# Calculated substitution energy, density of states near the Fermi level, distance to the site's neighbours and change in volume per atom of nickel-doped crystals that contain palladium

Below you will find 7 nickel-doped crystals that contain palladium, together with their substitution energy, density of states near the Fermi level, distance to the site's neighbours and change in volume per atom. These numbers were calculated using the unnamed code and r2SCAN+rVV10.

```
crystal   crystal structure                      defect  substitution energy (eV)  DOS within 0.4 eV of the Fermi level (states/eV per atom)  mean distance to neighbours (Å)  change in volume (%)
Pd2Si                 P-62m  Ni-doped, cell of 27 atoms                      0.31                                                       0.22                             2.32                 -1.20
In7Pd3                Im-3m  Ni-doped, cell of 40 atoms                      0.96                                                       0.22                             2.71                 -0.80
AlPd                  P2_13  Ni-doped, cell of 32 atoms                      0.78                                                       0.27                             2.73                 -0.94
Cu4Pd                  C2/m  Ni-doped, cell of 30 atoms                      0.53                                                       0.33                             2.52                 -1.32
Au2PdSn3               R-3c  Ni-doped, cell of 24 atoms                      0.77                                                       0.35                             2.70                 -1.17
Y3Pd4                   R-3  Ni-doped, cell of 28 atoms                      1.27                                                       0.49                             2.87                 -0.56
InPd3                I4/mmm  Ni-doped, cell of 32 atoms                      0.70                                                       0.54                             2.77                 -0.77
```

In most cases, a crystal whose distance to the site's neighbours is larger also has a higher substitution energy. Compared with Ni-doped In7Pd3, Ni-doped InPd3 has the larger distance to the site's neighbours (2.77 Å against 2.71 Å), yet its substitution energy of 0.70 eV is lower than the 0.96 eV of Ni-doped In7Pd3. The highest substitution energy in this table is that of Ni-doped Y3Pd4, 1.27 eV, while the lowest is that of Ni-doped Pd2Si, 0.31 eV. The defects are neutral, and their energies are for atoms exchanged with the pure elements.